# Worked example: density of states near the Fermi level and Fermi velocity of crystals that contain germanium

For this exercise we take 9 crystals that contain germanium and tabulate their density of states near the Fermi level and Fermi velocity, values that were calculated with LDA using FLEUR. We start from structures that had already been relaxed with rev-vdW-DF2. Unlike the other columns, the mean atomic mass needs no calculation of this kind, since it follows from the formula.

| crystal | DOS within 0.2 eV of the Fermi level (states/eV per atom) | mean Fermi velocity (×10⁵ m/s) | mean atomic mass (u) |
|---|---|---|---|
| SiGe (R-3m) | 0.455 | 11.1 | 50.36 |
| GePb (R-3m) | 0.463 | 9.7 | 139.91 |
| GeTeSe (P3m1) | 0.565 | 9.5 | 93.07 |
| SiGe2C (P3m1) | 0.427 | 7.2 | 46.34 |
| TaGe (R-3m) | 0.737 | 4.9 | 126.79 |
| VGaGe2 (R3m) | 0.682 | 4.5 | 66.48 |
| GeSe (zinc blende) | 0.214 | 3.7 | 75.80 |
| TiGe (R-3m) | 0.979 | 3.7 | 60.25 |
| GeSe2 (CdI2 type) | 0.341 | 3.4 | 76.86 |

The Fermi velocity ranges from 3.4 ×10⁵ m/s for GeSe2 up to 11.1 ×10⁵ m/s for SiGe. The density of states near the Fermi level does not follow the Fermi velocity in any obvious way here.